### Calculated formation energy and band gap for crystals that contain oxygen

This table holds calculated formation energy and band gap for 7 crystals that contain oxygen. The calculations used LDA and were run in SIESTA 5.4.2. Mean atomic masses are taken from the formulas and are not calculated results.

```
crystal,mean atomic mass (u),formation energy (eV/atom),band gap (eV)
Zr2HfO6 (P-3m1),50.77,-4.031,3.3
WO3 (Pbca),57.96,-2.541,1.2
Ta3NbO8 (P2/m),63.65,-3.039,0.0
SnPbCO (P3m1),88.48,0.028,0.0
CdCu2O4 (R3m),43.36,-0.755,0.0
HfCdO3 (R3c),67.78,-3.015,2.6
Ge2As2O5 (P-3m1),41.68,-0.964,0.0
```

The band gap and the formation energy tend to move in opposite directions in this set. An exception to this is WO3. Its band gap (1.2 eV) is larger than that of Ta3NbO8 (0.0 eV), yet its formation energy (-2.541 eV/atom) is higher than the -3.039 eV/atom of Ta3NbO8. In this set, SnPbCO has the highest formation energy and Zr2HfO6 the lowest formation energy, with values of 0.028 eV/atom and -4.031 eV/atom.